# Minimum direct gap, mean nearest-neighbour distance and energy above the bulk across a set of single layers

The table gives calculated values of the minimum direct gap, mean nearest-neighbour distance and energy above the bulk for 16 single layers. The calculations were done in the unnamed plane-wave code with PBE+D3(BJ).

| crystal | minimum direct gap (eV) | mean nearest-neighbour distance (Å) | energy above the bulk (J/m²) |
|---|---|---|---|
| SiGe5AsP5 | 1.696 | 2.3403 | 0.476 |
| NbI2O | 0.864 | 2.3441 | 0.292 |
| PbO | 2.860 | 2.2481 | 0.390 |
| AlGaTe2 | 2.199 | 2.5786 | 0.295 |
| Nb2W3Se5S5 | 0.223 | 2.4669 | 0.570 |
| Ga3SeS2 | 2.330 | 2.3689 | 0.298 |
| WTeS | 1.530 | 2.5066 | 0.508 |
| Hf2Se3S | 0.625 | 2.6179 | 0.413 |
| BiSb3Te5S | 0.640 | 2.7739 | 0.604 |
| PtS2 | 1.919 | 2.3922 | 0.577 |
| AlGa2In3Se3S3 | 1.334 | 2.4909 | 0.325 |
| GaSe | 2.151 | 2.4612 | 0.299 |
| Al2SeS | 2.701 | 2.3847 | 0.280 |
| Li3AlGa2S6 | 2.749 | 2.3285 | 0.337 |
| Sn4Se7S | 0.852 | 2.6899 | 0.363 |
| GeSnSe2S2 | 0.448 | 2.5216 | 0.354 |

Of the crystals in the table, PbO has the largest minimum direct gap, at 2.860 eV, and Nb2W3Se5S5 has the smallest minimum direct gap, at 0.223 eV. Crystals with a larger minimum direct gap mostly have a smaller mean nearest-neighbour distance, although this is a tendency and not a strict rule. An exception is AlGaTe2: its minimum direct gap is larger than that of NbI2O (2.199 eV against 0.864 eV), yet its mean nearest-neighbour distance is larger (2.5786 Å against 2.3441 Å). Another case that does not fit is the comparison of Sn4Se7S with Nb2W3Se5S5. Here Sn4Se7S reaches a larger minimum direct gap of 0.852 eV, compared with 0.223 eV for Nb2W3Se5S5, and yet its mean nearest-neighbour distance of 2.6899 Å is larger than the 2.4669 Å of Nb2W3Se5S5. The mean minimum direct gap is 2.246 eV for the 4 crystals that contain aluminium and 1.345 eV for the others.